Calculated elastic constant C12, volume per atom and elastic constant C44 of crystals that contain magnesium

The values below are calculated, not measured. They give the elastic constant C12, volume per atom and elastic constant C44 of 10 crystals that contain magnesium, from PBE runs in GPAW. Note one point about the mean atomic mass. It is taken from the formula, not calculated.

```
crystal,C12 (GPa),volume per atom (Å³),C44 (GPa),mean atomic mass (u)
MgHgTeSe (R3m),29,32.286,11,108
MgSe (zinc blende),39,26.883,24,52
LuMgZn2 (Heusler),48,19.102,52,83
Sr2MgWO6 (Fm-3m),79,12.758,85,48
MgCd2Ag (Heusler),61,20.029,40,89
MgCd3Se4 (P3m1),38,28.905,13,85
Mg2PbO4 (spinel),109,12.312,83,46
MgS (wurtzite),47,23.078,19,28
MgPb3 (P-6m2),33,29.511,5,161
Mg3Bi2 (P-3m1),32,28.519,11,98
```

The elastic constant C12 is highest for Mg2PbO4 (109 GPa) and lowest for MgHgTeSe (29 GPa). As a rule, the volume per atom is smaller where the elastic constant C12 is higher. The rule does not always hold. Among the departures from this tendency is MgCd2Ag. Its elastic constant C12 of 61 GPa exceeds the 48 GPa of LuMgZn2, whereas its volume per atom (20.029 Å³) is larger than the 19.102 Å³ found for LuMgZn2.